For 12 crystals of four elements, this entry gives density, formation energy and mean nearest-neighbour distance as obtained from PBE+D3(BJ) calculations in VASP. The column of mean atomic masses is taken from the formulas and not from the calculations.

| crystal | structure | density (g/cm³) | formation energy (eV/atom) | mean nearest-neighbour distance (Å) | mean atomic mass (u) |
|---|---|---|---|---|---|
| GeCN2O | Cc | 4.3 | -0.1864 | 1.51 | 25.73 |
| YAl2BN4 | Amm2 | 3.2 | -0.3137 | 1.75 | 26.21 |
| PtIrTe2S2 | Cm | 9.8 | -0.3535 | 2.50 | 117.77 |
| Pt4Te3Se4S | Pm | 9.9 | -0.3694 | 2.55 | 125.92 |
| Al2InBN4 | Cm | 4.7 | -0.4948 | 1.78 | 29.45 |
| NbRe3Se4S4 | Pm | 8.1 | -0.5930 | 2.44 | 91.31 |
| W3MoSe6S2 | Pm | 8.5 | -0.6774 | 2.49 | 98.78 |
| AlInCdS4 | R3m | 4.0 | -0.7771 | 2.38 | 54.64 |
| ReMo3Se2S6 | Cm | 6.4 | -0.7804 | 2.41 | 68.70 |
| ZrNb2WSe8 | Imm2 | 7.0 | -0.8160 | 2.59 | 91.05 |
| Ti4TeSe6S | P3m1 | 5.5 | -1.1035 | 2.54 | 68.75 |
| Ga2CdGeO6 | P-3m1 | 5.8 | -1.5054 | 1.93 | 42.05 |

In this set the density is highest for Pt4Te3Se4S (9.9 g/cm³) and lowest for YAl2BN4 (3.2 g/cm³). A higher mean atomic mass goes, on the whole, with a higher density. AlInCdS4 runs against this tendency: its mean atomic mass of 54.64 u is higher than that of Al2InBN4 (29.45 u), yet its density, 4.0 g/cm³, is lower than the 4.7 g/cm³ of Al2InBN4. With more room per atom (22.75 Å³ compared with 10.33 Å³ for Al2InBN4), AlInCdS4 is less dense even though its atoms are heavier. Density is the mean atomic mass divided by the volume per atom, and here the volume wins. Averaged over the 3 crystals that contain aluminium, the density is 4.0 g/cm³, against 7.3 g/cm³ for the rest.